# Computed values of electron affinity, ionisation energy and band gap for films that contain sulfur

Listed below are the electron affinity, ionisation energy and band gap of 6 films that contain sulfur. None of the values is taken from experiment: each was calculated with rev-vdW-DF2, with VASP used for the runs. The crystal structures had been relaxed with PBEsol before these calculations were made.

| crystal | crystal structure | film | electron affinity (eV) | ionisation energy (eV) | band gap (eV) |
|---|---|---|---|---|---|
| In2TeS(100) | Pmn2_1 | 6.3 Å | 4.916 | 5.11 | 0.19 |
| Ge3TeSeS(010) | Cm | 7.9 Å | 4.257 | 5.00 | 0.74 |
| Pb2TeS(110) | P4/mmm | 6.3 Å | 3.668 | 4.53 | 0.86 |
| SnPbSeS(11-20) | R3m | 8.4 Å | 3.767 | 4.65 | 0.88 |
| Pb2SeS(11-20) | R-3m | 8.5 Å | 3.703 | 4.81 | 1.11 |
| LiAlS2(11-20) | P3m1 | 11.3 Å | 3.792 | 6.20 | 2.41 |

Of the crystals listed, LiAlS2(11-20) has the highest ionisation energy (6.20 eV), while Pb2TeS(110) has the lowest ionisation energy (4.53 eV). Crystals with a larger electron affinity are generally found to have a higher ionisation energy as well, although the trend is not followed in every case. An exception to this is found in In2TeS(100) and LiAlS2(11-20). The electron affinity of In2TeS(100) is larger (4.916 eV against 3.792 eV), yet its ionisation energy is lower, at 5.11 eV compared with 6.20 eV. The crystals SnPbSeS(11-20) and LiAlS2(11-20) have nearly the same electron affinity (3.767 eV and 3.792 eV), yet their values of ionisation energy differ clearly: 4.65 eV against 6.20 eV.